**Calculated surface energy and mean nearest-neighbour distance for films that contain aluminium**

I calculated the surface energy and mean nearest-neighbour distance of 11 films that contain aluminium with PET-OMat-S, using UPET, and collected the results in the following table.

| crystal | crystal structure | film | surface energy (J/m²) | mean nearest-neighbour distance (Å) |
|---|---|---|---|---|
| AlBAs2(11-20) | R3m | 3.7 Å | 0.44 | 2.11 |
| Al2AsP(11-20) | R3m | 4.0 Å | 0.62 | 2.35 |
| Al2InAs3(010) | Imm2 | 12.4 Å | 0.69 | 2.49 |
| Al2Cu(10-10) | CdI2 type | 4.9 Å | 0.96 | 2.46 |
| Al7Ni(11-20) | P-6m2 | 5.7 Å | 1.01 | 2.59 |
| Al2CO(11-20) | P-6m2 | 6.9 Å | 1.32 | 1.93 |
| Al2CoPt(110) | P4/mmm | 8.5 Å | 1.33 | 2.49 |
| NaAlO2(010) | Pna2_1 | 10.6 Å | 1.38 | 1.88 |
| AlNi(10-10) | R-3m | 5.5 Å | 1.55 | 2.41 |
| Al4CuRu(100) | I422 | 6.0 Å | 1.56 | 2.48 |
| AlN(110) | rock salt | 4.3 Å | 3.33 | 1.98 |

- AlN(110) came out with the highest surface energy, 3.33 J/m², and AlBAs2(11-20) with the lowest surface energy, 0.44 J/m².
- Within this set of crystals, surface energy and mean nearest-neighbour distance showed no clear connection.
- Al2CO(11-20) and Al2CoPt(110) had almost the same surface energy (1.32 J/m² and 1.33 J/m²), but their mean nearest-neighbour distance differed clearly, at 1.93 Å and 2.49 Å.